We consider 10 films with (001) faces. Their surface energy relative to the bulk and H2 and electron affinity, given in the table, are results of PBEsol calculations carried out in GPAW 26.7.0.

| crystal | crystal structure | film | surface energy against bulk and H2 (J/m²) | electron affinity (eV) |
|---|---|---|---|---|
| SiSn(001) | Pmma | 6.0 Å, H-capped | 0.809 | 4.002 |
| GeSn(001) | Pmma | 6.2 Å, H-capped | 0.763 | 4.251 |
| Sn(001) | diamond | 11.4 Å, H-capped | 0.634 | 4.233 |
| Ge3Sn(001) | C2/m | 14.3 Å, H-capped | 0.606 | 4.202 |
| Ge(001) | diamond | 7.1 Å, H-capped | 0.598 | 3.462 |
| SiGeSn(001) | C2/m | 10.6 Å, H-capped | 0.566 | 3.850 |
| Si(001) | diamond | 10.9 Å, H-capped | 0.489 | 3.906 |
| Si3Ge2(001) | C2/m | 16.0 Å, H-capped | 0.410 | 3.857 |
| SiGe(001) | C2/m | 13.4 Å, H-capped | 0.385 | 3.795 |
| SiGe2(001) | C2/c | 12.9 Å, H-capped | 0.246 | 3.718 |

The surface energy relative to the bulk and H2 ranges from 0.246 J/m² for SiGe2(001) to 0.809 J/m² for SiSn(001). On the whole, crystals with a higher surface energy relative to the bulk and H2 also have a larger electron affinity. One exception is Ge(001). Its surface energy relative to the bulk and H2 of 0.598 J/m² exceeds the 0.410 J/m² of Si3Ge2(001), while its electron affinity, at 3.462 eV, is smaller than that of Si3Ge2(001), at 3.857 eV. The 5 crystals that contain tin have a mean surface energy relative to the bulk and H2 of 0.676 J/m², the others one of 0.426 J/m².